The effective electron masses of crystals that contain oxygen from calculation

Using GPAW 26.7.0, I obtained the effective electron masses of 9 crystals that contain oxygen at the PBEsol level. These calculated values are listed in the table. All calculations start from structures that I relaxed previously with PBE. The mean atomic mass column requires no calculation, as it is determined by the formula of each crystal.

| crystal | electron mass (mₑ) | mean atomic mass (u) |
|---|---|---|
| Hf2GeSnO8 (Immm) | 0.3 | 56.4 |
| WSnO5 (I4mm) | 1.0 | 54.6 |
| LaAl2BiO6 (P-3m1) | 0.5 | 49.8 |
| WGeO5 (I4mm) | 1.1 | 48.1 |
| Zn2GeSnO6 (R3) | 0.2 | 41.8 |
| HfSi2SnO8 (I-4m2) | 0.4 | 40.1 |
| In2AsPO8 (C2) | 0.7 | 38.6 |
| SnSiO4 (P2_1) | 0.6 | 35.1 |
| GeO2 (P3_221) | 0.4 | 34.9 |

At 1.1 mₑ, the effective electron mass of WGeO5 is the largest in the table. The smallest effective electron mass, 0.2 mₑ, belongs to Zn2GeSnO6. The effective electron masses and mean atomic masses in the table do not vary together in any evident manner. These calculations leave open whether each crystal can be made. Some of the structures exist only on paper.